For 14 crystals that contain germanium, we calculated the electronic permittivity and effective electron mass with PBEsol, using VASP, and collect the results here.

| crystal | electronic relative permittivity | electron mass (mₑ) |
|---|---|---|
| TiGe2O6 (C2) | 3.3 | 1.323 |
| SiGeO4 (I-4m2) | 3.6 | 0.387 |
| GeSO3 (P2_1/m) | 3.8 | 0.768 |
| Ba6SiGeO10 (I-42m) | 4.0 | 0.472 |
| Si2GeSnO8 (Pm) | 4.0 | 0.326 |
| Ge2N2O (Imm2) | 4.1 | 0.332 |
| SiGe2SnO8 (Pm) | 4.3 | 0.256 |
| ZrSi2GeO8 (P-1) | 4.4 | 0.538 |
| Hf2SiGeO8 (P2/m) | 4.5 | 0.436 |
| Zn2GeO4 (spinel) | 4.6 | 0.225 |
| GeSnO4 (Pnc2) | 4.8 | 0.181 |
| Ge2SiN4 (R3m) | 6.3 | 0.371 |
| Ge2PNO (Cc) | 6.6 | 0.261 |
| GeSnSe2S2 (C2) | 7.1 | 0.248 |

As the effective electron mass rises, the electronic permittivity mostly drops, though not in every case. Hf2SiGeO8 runs against this trend: its effective electron mass is larger than that of Si2GeSnO8 (0.436 mₑ against 0.326 mₑ), yet its electronic permittivity, at 4.5, is higher than the 4.0 of Si2GeSnO8. Another exception is Ge2SiN4. Compared with SiGe2SnO8, it has a larger effective electron mass, 0.371 mₑ against 0.256 mₑ, yet an electronic permittivity that is higher, 6.3 against 4.3. Compare SiGe2SnO8 and Ge2PNO. Their effective electron masses are close, 0.256 mₑ and 0.261 mₑ, yet their electronic permittivities are 4.3 and 6.6. For the 3 crystals that contain nitrogen, the mean electronic permittivity is 5.7, compared with 4.4 for all other entries. Of all entries, GeSnSe2S2 has the highest electronic permittivity, at 7.1, and TiGe2O6 the lowest, at 3.3.